## A survey of band gaps in crystals of space group P-31m

The table below lists the calculated band gaps of 8 crystals of space group P-31m, obtained with LDA in FLEUR. The structures used here come from a prior relaxation with PBE+D3(BJ). Only the mean atomic mass is not computed here. It is fixed by the formula of each crystal.

```
crystal	band gap (eV)	mean atomic mass (u)
AsI3	1.737	113.91
Pt2SnS6	0.805	77.91
BiI3	2.021	147.42
BiBr3	2.429	112.17
YI3	2.459	117.40
BiCl3	2.846	78.83
SbI3	1.655	125.62
ScI3	1.813	106.41
```

The band gap spans from 0.805 eV for Pt2SnS6 up to 2.846 eV for BiCl3. Within this table, the band gap and the mean atomic mass show no clear relation to each other. For the series BiCl3 2.846 eV, BiBr3 2.429 eV, BiI3 2.021 eV, where only one element changes down a group, the band gap goes down at every step. Splitting the table helps here: the 3 crystals that contain bismuth average 2.432 eV in band gap, the remaining ones 1.694 eV.

Band gaps calculated with LDA are usually smaller than measured ones.